We used SevenNet with SevenNet-l3i5+D3(BJ) to calculate the elastic constant C11, elastic constant C12 and formation energy of 8 crystals that contain magnesium. The table shows the values.

<table>
<tr><th>crystal</th><th>C11 (GPa)</th><th>C12 (GPa)</th><th>formation energy (eV/atom)</th></tr>
<tr><td>Mg3Cd3Se5S (P3m1)</td><td>70.97</td><td>44</td><td>-0.91</td></tr>
<tr><td>MgSnO2 (I4mm)</td><td>107.66</td><td>97</td><td>-1.85</td></tr>
<tr><td>MgZn3CdO5 (R3m)</td><td>179.34</td><td>99</td><td>-1.58</td></tr>
<tr><td>MgGeO3 (P4mm)</td><td>199.94</td><td>119</td><td>-1.95</td></tr>
<tr><td>MgCdSn2O6 (R3)</td><td>262.08</td><td>129</td><td>-1.84</td></tr>
<tr><td>Mg3Zn2O5 (R-3m)</td><td>286.09</td><td>100</td><td>-2.25</td></tr>
<tr><td>Mg2TiGeO6 (R3)</td><td>325.01</td><td>148</td><td>-2.60</td></tr>
<tr><td>Mg2TiSiO6 (R3)</td><td>363.15</td><td>163</td><td>-2.88</td></tr>
</table>

The elastic constant C12 ranges from 44 GPa for Mg3Cd3Se5S to 163 GPa for Mg2TiSiO6. The elastic constant C12 and the elastic constant C11 tend to rise together. MgGeO3 and Mg3Zn2O5 go against this tendency. The elastic constant C12 of MgGeO3 is higher (119 GPa against 100 GPa), yet its elastic constant C11 is lower (199.94 GPa against 286.09 GPa). The 3 crystals that contain cadmium have a mean elastic constant C12 of 91 GPa. The others have a mean of 125 GPa.